## Table of minimum direct gap, density and volume per atom for crystals that contain beryllium

For 14 crystals that contain beryllium, minimum direct gap, density and volume per atom were calculated with r2SCAN using the unnamed code. The results are listed below. Mean atomic mass comes directly from the chemical formula, not from the calculations.

```
crystal           minimum direct gap (eV)  density (g/cm³)  mean atomic mass (u)  volume per atom (Å³)
BeSnSb2 (I-42d)                      0.51            5.471                  92.8                  28.2
ZnBeTe2 (Pmc2_1)                     2.33            5.367                  82.4                  25.5
BeCdTeSe (P3m1)                      0.92            5.305                  82.0                  25.7
Be4CdTe5 (I-4m2)                     2.17            5.248                  78.6                  24.9
Be3HgTe2S2 (R3m)                     1.18            5.330                  68.4                  21.3
MgBeGe2As4 (I-4)                     1.13            4.475                  59.8                  22.2
Be3HgO4 (I-42m)                      2.30            6.743                  36.5                   9.0
Be4Se3S5 (P1)                        1.11            3.127                  36.1                  19.2
BaBe3O4 (P-62c)                      4.87            4.391                  28.5                  10.8
SrBe3O4 (P-62c)                      4.65            3.651                  22.3                  10.2
CaBe3O4 (P-62c)                      4.44            2.795                  16.4                   9.7
CaBe3O4 (I-42m)                      5.77            3.136                  16.4                   8.7
MgBe3O4 (I-42m)                      6.70            3.020                  14.4                   7.9
MgBeC4 (Cmmm)                        2.94            1.986                  13.6                  11.3
```

At the top of the minimum direct gap range is MgBe3O4 with 6.70 eV. At the bottom is BeSnSb2 with 0.51 eV. Crystals with a larger volume per atom mostly have a smaller minimum direct gap. Compare ZnBeTe2 and Be4Se3S5: ZnBeTe2 has the larger volume per atom (25.5 Å³, 19.2 Å³), yet its minimum direct gap of 2.33 eV is larger than that of Be4Se3S5, 1.11 eV. The same deviation appears for BaBe3O4 and Be3HgO4. With 10.8 Å³ against 9.0 Å³, the volume per atom of BaBe3O4 is larger. Its minimum direct gap, 4.87 eV, is nevertheless larger than that of Be3HgO4, 2.30 eV. Averaged over the 6 crystals that contain oxygen, minimum direct gap is 4.79 eV. Over the other crystals it is 1.54 eV.